Exercise: maximum shift of a host atom and outward shift of the neighbours for arsenic vacancies

The table holds calculated maximum shift of a host atom and outward shift of the neighbours for 6 arsenic vacancies. The method was PBE, and the program was VASP.

| crystal | crystal structure | defect | max. shift of a host atom (Å) | mean outward shift of neighbours (Å) |
|---|---|---|---|---|
| In4Sb3As | P-4m2 | As vacancy, cell of 31 atoms | 0.67 | 0.08 |
| In2SbAs | P-4m2 | As vacancy, cell of 31 atoms | 0.62 | 0.05 |
| AlInSbAs | Pmm2 | As vacancy, cell of 31 atoms | 0.62 | -0.09 |
| Ga4In3As7 | R3m | As vacancy (site 1 of 7), cell of 41 atoms | 0.45 | -0.26 |
| Al5GaAs2N4 | P3m1 | As vacancy (site 1 of 2), cell of 35 atoms | 0.39 | -0.35 |
| AlGaAsN | P3m1 | As vacancy (next to 1 Al and 3 Ga), cell of 31 atoms | 0.42 | -0.37 |

Sort the crystals by outward shift of the neighbours. The maximum shift of a host atom then mostly grows as well. So a larger outward shift of the neighbours tends to mean a larger maximum shift of a host atom. The trend has exceptions. One is the As vacancy in Al5GaAs2N4. Its outward shift of the neighbours is -0.35 Å, above the -0.37 Å of the As vacancy in AlGaAsN. But its maximum shift of a host atom, 0.39 Å, is smaller than the 0.42 Å of the As vacancy in AlGaAsN. The mean maximum shift of a host atom is 0.42 Å for the 3 crystals that contain gallium. For the others it is 0.64 Å.